## Crystals that contain platinum: density of states near the Fermi level and Fermi velocity

Here we compare density of states near the Fermi level and Fermi velocity for 6 crystals that contain platinum. The values come from calculations with rVV10, run in Quantum ESPRESSO 7.5. The structures were relaxed beforehand with r2SCAN, a different method. Mean atomic mass needs no calculation. The formula alone gives it.

```
crystal	mean atomic mass (u)	DOS within 0.2 eV of the Fermi level (states/eV per atom)	mean Fermi velocity (×10⁵ m/s)
HfPt2 (I4/mmm)	189.55	0.56	4.2
HgPtSi (half-Heusler)	141.25	0.47	8.3
LiPtSi (half-Heusler)	76.70	0.44	8.2
PtSiPb (half-Heusler)	143.46	0.43	8.0
CdPtSi (half-Heusler)	111.86	0.43	9.4
ZnPtSi (half-Heusler)	96.18	0.39	10.0
```

Of all the crystals here, ZnPtSi has the highest Fermi velocity. Its value is 10.0 ×10⁵ m/s. The lowest Fermi velocity is that of HfPt2, 4.2 ×10⁵ m/s. In most cases, the Fermi velocity is lower when the density of states near the Fermi level is higher. This is a tendency, not a law. One exception is HgPtSi compared with PtSiPb. The density of states near the Fermi level of HgPtSi is higher (0.47 states/eV per atom against 0.43 states/eV per atom). Its Fermi velocity, 8.3 ×10⁵ m/s, is still higher than the 8.0 ×10⁵ m/s of PtSiPb.